# Crystals of space group P4/mmm that contain antimony and their calculated volume per atom and density

Calculated volume per atom and density for 11 crystals of space group P4/mmm that contain antimony are given in the table. The calculations used PBE as implemented in the unnamed plane-wave code.

```
crystal	volume per atom (Å³)	density (g/cm³)
La2BiSb	35.97	7.02
YCd4SbS4	25.30	5.17
LiSbSe2	23.24	5.12
Li2MgSb	19.71	3.37
Pt5PbSb	18.86	16.40
MnPd2Sb	16.87	9.59
Ba2TaSbO6	15.54	7.20
Ba2ScSbO6	14.33	6.23
Ba2GaSbO6	13.76	6.79
Sr2GaSbO6	12.85	5.98
Ca2GaSbO6	12.28	4.97
```

I see no clear relation between the volume per atom and the density in this table. Density equals the mean atomic mass divided by the volume per atom. With the mass in u and the volume in Å³, multiplying by 1.6605 gives the density in g/cm³. Of the crystals listed, 5 contain oxygen. Their mean volume per atom is 13.75 Å³, while the others have a mean of 23.32 Å³.

With PBE, the calculated volumes are usually a little too large, which makes the densities a little too low.